### Sheets that contain selenium: band gap, ionisation energy and electron affinity

Here are calculated values for 10 sheets that contain selenium, covering band gap, ionisation energy and electron affinity, obtained with LDA using Quantum ESPRESSO 7.5. The crystal structures were relaxed beforehand with rev-vdW-DF2.

```
crystal                        form  band gap (eV)  ionisation energy (eV)  electron affinity (eV)
MgIn2Se4                   2 layers           0.33                    5.52                     5.2
Ti2Tl2AsPSe10              2 layers           0.77                    5.87                     5.1
PtSnSe4                single layer           0.72                    5.65                     4.9
PdSeO3                     2 layers           0.97                    5.42                     4.5
GeSe                       4 layers           0.85                    4.85                     4.0
Ge2TeSe                single layer           0.56                    4.55                     4.0
Sn2TeSe                single layer           0.34                    4.32                     4.0
WSe2           parallel, Se over Se           1.43                    5.35                     3.9
PbSe                       4 layers           0.81                    4.72                     3.9
Pb2TeSe                single layer           0.80                    4.69                     3.9
```

Crystals with a larger electron affinity tend to have a higher ionisation energy as well, though the trend is not strict. This does not hold for Ge2TeSe and WSe2: the electron affinity of Ge2TeSe is larger (4.0 eV compared with 3.9 eV), but its ionisation energy is lower, 4.55 eV against 5.35 eV.